Change in volume per atom and distance to the site's neighbours calculated for indium-doped crystals

Using VASP 6.6.1 with PBE, we computed the change in volume per atom and distance to the site's neighbours of 10 indium-doped crystals. The results are listed in the table.

```
crystal    crystal structure                      defect  change in volume (%)  mean distance to neighbours (Å)
Si3Ge3N8                  R3  In-doped, cell of 28 atoms                 3.473                             2.08
BaTiO3              P6_3/mmc  In-doped, cell of 30 atoms                 3.904                             2.17
Si3Sn                  P-6m2  In-doped, cell of 32 atoms                 1.723                             2.57
Si2GeO6                   C2  In-doped, cell of 36 atoms                 3.760                             2.03
HfSnO4                Pmn2_1  In-doped, cell of 24 atoms                 1.552                             2.17
ZnCd3O4                P-43m  In-doped, cell of 32 atoms                 2.015                             2.11
Cu2ZnSnS4              I-42m  In-doped, cell of 32 atoms                 2.607                             2.52
Au                       bcc  In-doped, cell of 32 atoms                 0.701                             2.88
MgAl3B8               P6/mmm  In-doped, cell of 48 atoms                 1.436                             2.56
SnPbSe2                 R-3m  In-doped, cell of 28 atoms                −0.898                             3.05
```

The largest distance to the site's neighbours in the table was found for In-doped SnPbSe2, at 3.05 Å, while the smallest distance to the site's neighbours was that of In-doped Si2GeO6, at 2.03 Å. I found that a larger distance to the site's neighbours usually went together with a smaller change in volume per atom. The trend was broken by In-doped BaTiO3 and In-doped Si3Ge3N8: although the distance to the site's neighbours of In-doped BaTiO3 (2.17 Å) was larger than that of In-doped Si3Ge3N8 (2.08 Å), its change in volume per atom (3.904 %) was larger than that of In-doped Si3Ge3N8 (3.473 %). The 4 crystals that contain oxygen had a mean distance to the site's neighbours of 2.12 Å, while the mean for the remaining crystals was 2.61 Å.